This table holds calculated volume per atom and band gap for 18 crystals that contain chlorine. The calculations used PBE+D3(BJ) as implemented in VASP.

\begin{tabular}{lrrr}
\hline
crystal & structure & volume per atom (Å³) & band gap (eV) \\
\hline
H14C4N10Cl2O & P1 & 10.40 & 4.1 \\
MgH16Cl2O8 & P1 & 11.33 & 3.8 \\
HgH4C4N2Cl2 & C2/m & 13.36 & 2.3 \\
H2CClF & P2\_1 & 14.07 & 6.0 \\
LiCl & rock salt & 15.91 & 6.7 \\
NaCl & CsCl type & 20.33 & 4.2 \\
AgCl & rock salt & 20.86 & 0.9 \\
NaCl & rock salt & 21.81 & 5.2 \\
SnCl & wurtzite & 25.34 & 0.0 \\
SrCdCl4 & P-3m1 & 27.86 & 3.4 \\
SrCl2 & fluorite & 28.19 & 5.3 \\
TlCl & CsCl type & 30.05 & 2.2 \\
KCl & rock salt & 30.77 & 5.2 \\
WBr2Cl2 & Cmmm & 34.26 & 0.0 \\
CsCl & CsCl type & 35.04 & 5.3 \\
RbCl & rock salt & 35.75 & 5.0 \\
CsPbCl3 & cubic perovskite & 36.52 & 3.0 \\
CsCl & rock salt & 42.27 & 5.0 \\
\hline
\end{tabular}

Sorting by the volume per atom gives no recognizable order in the band gap.